Calculated maximum atomic spin moment, degree of spin polarisation near the Fermi level, formation energy and density of states near the Fermi level for crystals of three elements

Below you'll find the maximum atomic spin moment, degree of spin polarisation near the Fermi level, formation energy and density of states near the Fermi level of 7 crystals of three elements. Everything was calculated in GPAW at the PBEsol level.

```
crystal           max. spin moment of an atom (μB)  degree of spin polarisation (%)  formation energy (eV/atom)  DOS within 0.2 eV of the Fermi level (states/eV per atom)
FeNi3B4 (Cm)                                  0.42                               20                     -0.3436                                                        0.4
Co5Si3Ge2 (P2/m)                              0.48                               11                     -0.3435                                                        0.6
Fe3RuPb4 (R3)                                 2.42                               37                      0.5107                                                        0.6
Mn2NiPt (Cmmm)                                3.49                               27                     -0.0389                                                        0.6
CoNiSn (P3m1)                                 0.63                               23                     -0.0581                                                        0.9
FeCo3Ni (Cm)                                  2.47                               64                      0.0166                                                        1.0
Ni2CuIr3 (P3m1)                               0.70                               14                      0.1204                                                        1.3
```

There's a general trend here: the higher the formation energy, the larger the maximum atomic spin moment, more or less. Fe3RuPb4 and Mn2NiPt don't follow the trend. The formation energy of Fe3RuPb4 is 0.5107 eV/atom, that of Mn2NiPt -0.0389 eV/atom, yet Fe3RuPb4 has the smaller maximum atomic spin moment: 2.42 μB against 3.49 μB. Fe3RuPb4 has the highest formation energy here, 0.5107 eV/atom. At the other end is FeNi3B4, with -0.3436 eV/atom.